For 12 crystals of space group P2/m I calculated the mean nearest-neighbour distance and density with PET-MAD-S 1.6, using UPET, and collected the results below. No calculation is behind the mean atomic mass. It is read off the formula.

```
crystal       mean atomic mass (u)  mean nearest-neighbour distance (Å)  density (g/cm³)
TaW                          182.4                                2.766             17.9
Sn4Pb2Te3Se3                 125.7                                3.092              6.8
Co2PtPbO4                     73.0                                1.971             10.7
Hf2TiNbN4                     69.2                                2.203             10.5
Zr2HfN3                       67.2                                2.270              9.3
Ta2NbWO8                      63.9                                1.996              9.2
HfSn3O8                       55.2                                2.062              7.5
WGe4SnO8                      51.5                                1.973              5.9
AlAuSb4O12                    50.2                                2.002              6.9
Y2ScInN4                      49.2                                2.342              6.1
TiCrRu2O8                     35.8                                1.910              5.9
ScAl2GaN4                     28.1                                2.061              5.0
```

Of all the crystals here, ScAl2GaN4 has the lowest density, 5.0 g/cm³, and TaW the highest, 17.9 g/cm³. Crystals with a higher density mostly have a higher mean atomic mass as well, though not in every case. Zr2HfN3 and Sn4Pb2Te3Se3 go against this. Zr2HfN3 has the higher density of the two (9.3 g/cm³ against 6.8 g/cm³), yet its mean atomic mass is lower: 67.2 u against 125.7 u. Density is mean atomic mass over volume per atom. For Sn4Pb2Te3Se3 the atoms are heavier than for Zr2HfN3, but the volume per atom is larger too, 30.8 Å³ against 12.0 Å³, and by enough to make Sn4Pb2Te3Se3 the less dense of the two. 3 of the crystals contain tungsten. Their density averages 11.0 g/cm³, while the others come to 7.6 g/cm³. A similar density doesn't mean a similar mean atomic mass. Sn4Pb2Te3Se3 has 6.8 g/cm³ and AlAuSb4O12 has 6.9 g/cm³, but their mean atomic mass comes out at 125.7 u and 50.2 u. Calculations like these don't tell us whether all of these crystals can actually be made. Some of them exist only on paper.